Table of transverse speed of sound, Poisson's ratio, shear modulus and minimum optical phonon frequency for crystals that contain tantalum

The table below gives the transverse speed of sound, Poisson's ratio, shear modulus and minimum optical phonon frequency of 10 crystals that contain tantalum, calculated with SevenNet-0 in SevenNet.

| crystal | structure | transverse speed of sound (km/s) | Poisson's ratio | shear modulus (GPa) | min. optical phonon at Γ (cm⁻¹) |
|---|---|---|---|---|---|
| Ta2NbCN2 | P3m1 | 3.28 | 0.300 | 130 | 75.2 |
| CaTa2O6 | P4_2/mnm | 3.15 | 0.320 | 70 | 31.6 |
| Ta3RuO8 | R-3 | 2.63 | 0.363 | 68 | −74.2 |
| Ta2IrRuO8 | Cmmm | 2.60 | 0.371 | 64 | 16.8 |
| Ta3V2N5 | P-6m2 | 2.54 | 0.377 | 75 | 42.6 |
| TaWMoP3 | P3m1 | 2.48 | 0.370 | 63 | 82.1 |
| TaAlCoNi | P4mm | 2.23 | 0.369 | 52 | 107.0 |
| Ta4S5O5 | P-1 | 1.73 | 0.339 | 15 | −109.6 |
| TaAuO4 | P2/c | 1.54 | 0.322 | 21 | 35.8 |
| ZrTaW2 | P2/m | 1.08 | 0.454 | 17 | 50.0 |

The highest minimum optical phonon frequency belongs to TaAlCoNi (107.0 cm⁻¹), and the lowest minimum optical phonon frequency to Ta4S5O5 (−109.6 cm⁻¹). The Poisson's ratio does not follow the minimum optical phonon frequency in any clear way here. Of the crystals in the table, 5 contain oxygen. Their mean minimum optical phonon frequency is −19.9 cm⁻¹, while that of the others is 71.4 cm⁻¹. Regarding the phonon frequencies listed in the table, please read any negative entry as an imaginary frequency. Such a mode means the structure, as given, is not stable.